Runs in GPAW with PBEsol gave the elastic constant C44, shear modulus, lattice parameter a and elastic constant C13 of the 8 crystals of space group P4_2/mnm that contain oxygen listed in the table.

| crystal | C44 (GPa) | shear modulus (GPa) | a (Å) | C13 (GPa) |
|---|---|---|---|---|
| SiO2 | 234 | 205.7 | 4.210 | 187.88 |
| GeO2 | 145 | 133.8 | 4.435 | 174.69 |
| TiO2 | 119 | 110.5 | 4.598 | 163.27 |
| HfO2 | 102 | 103.1 | 4.838 | 157.66 |
| ZrO2 | 96 | 95.9 | 4.842 | 148.47 |
| SnO2 | 91 | 89.4 | 4.762 | 144.72 |
| ZnO | 32 | 33.3 | 5.519 | 121.81 |
| CdO | 14 | 13.5 | 6.084 | 99.62 |

SiO2 came out with the highest shear modulus (205.7 GPa), while CdO had the lowest shear modulus (13.5 GPa). Ranking the crystals by elastic constant C44 and by shear modulus gave the same list, with no exceptions.